### Crystals that contain tungsten: density, mean nearest-neighbour distance and formation energy

We calculate the density, mean nearest-neighbour distance and formation energy of 15 crystals that contain tungsten. We use PBEsol and run the calculations in GPAW. The table below shows the results. The mean atomic mass is not a calculated result. It follows from the formula alone.

| crystal | structure | density (g/cm³) | mean atomic mass (u) | mean nearest-neighbour distance (Å) | formation energy (eV/atom) |
|---|---|---|---|---|---|
| YTaW4 | F-43m | 15.33 | 168 | 2.834 | 0.103 |
| WMo | I4_1/amd | 14.98 | 140 | 2.721 | 0.001 |
| VW | Cmmm | 13.55 | 117 | 2.627 | −0.066 |
| Nb2WMo2 | C2/m | 11.56 | 112 | 2.720 | −0.077 |
| WMoC | P2_1/c | 13.19 | 97 | 2.089 | −0.164 |
| Al4Cu2W3 | C222 | 10.06 | 87 | 2.590 | 0.260 |
| Ta2W2Si7Ge | Pm | 9.80 | 83 | 2.629 | −0.428 |
| VW2N3 | P-6m2 | 13.33 | 77 | 2.129 | −0.683 |
| TiWSi2Ge2 | P4mm | 8.31 | 72 | 2.661 | −0.334 |
| HfWO5 | Pmma | 8.38 | 63 | 1.915 | −2.652 |
| TiWSi4 | Amm2 | 6.88 | 57 | 2.557 | −0.316 |
| Sr3WO6 | R-3 | 5.70 | 54 | 2.092 | −2.802 |
| BaCaWMoO8 | I-4 | 5.52 | 49 | 1.910 | −2.606 |
| Ti4WCN4 | P3m1 | 7.49 | 44 | 2.118 | −1.141 |
| Li6WO6 | R-3 | 4.10 | 25 | 1.932 | −2.094 |

Crystals with a larger mean nearest-neighbour distance mostly have a higher formation energy as well. An exception is Nb2WMo2 against Al4Cu2W3: Nb2WMo2 has the larger mean nearest-neighbour distance of the two (2.720 Å against 2.590 Å), yet its formation energy of −0.077 eV/atom is lower than that of Al4Cu2W3 (0.260 eV/atom). Sr3WO6 and Ti4WCN4 match closely in mean nearest-neighbour distance, at 2.092 Å and 2.118 Å. In formation energy they differ clearly, with −2.802 eV/atom and −1.141 eV/atom. BaCaWMoO8 shows the smallest mean nearest-neighbour distance, 1.910 Å. YTaW4 shows the largest, 2.834 Å.